### Band gap and mean nearest-neighbour distance of crystals that contain aluminium

For 12 crystals that contain aluminium, band gap and mean nearest-neighbour distance were calculated with PBEsol, using VASP. The table gives the results. Mean atomic masses come from the formulas, not from the calculations.

```
crystal         structure  band gap (eV)  mean nearest-neighbour distance (Å)  mean atomic mass (u)
K3NaAl2In2          P-4m2          0.000                                 3.25                    53
AlH3                 Pnnm          3.016                                 1.71                     8
La3Sc2Al2BiO12        P-4          2.967                                 2.03                    48
YAl4In3O12             R3          2.800                                 1.97                    37
AlNiCuRh             Pmm2          0.000                                 2.53                    63
Al4GaAs3P2          I-4m2          1.354                                 2.41                    46
AlIn4N5            I4/mmm          0.304                                 2.18                    56
YSc2AlInN5           C2/m          1.000                                 2.18                    39
Al10Sb5As2P3           Pm          0.514                                 2.48                    56
AlIn4As4N              Cm          0.000                                 2.40                    80
Al6Pt6W                Cm          0.000                                 2.52                   117
AlIn3PN3             P3m1          0.000                                 2.12                    56
```

Mean atomic mass and band gap tend to move in opposite directions. A higher mean atomic mass usually comes with a smaller band gap. The tendency does not always hold. For La3Sc2Al2BiO12, the mean atomic mass is higher than for YSc2AlInN5 (48 u against 39 u), and still its band gap is larger (2.967 eV against 1.000 eV). Compared with measurement, PBEsol usually gives smaller band gaps.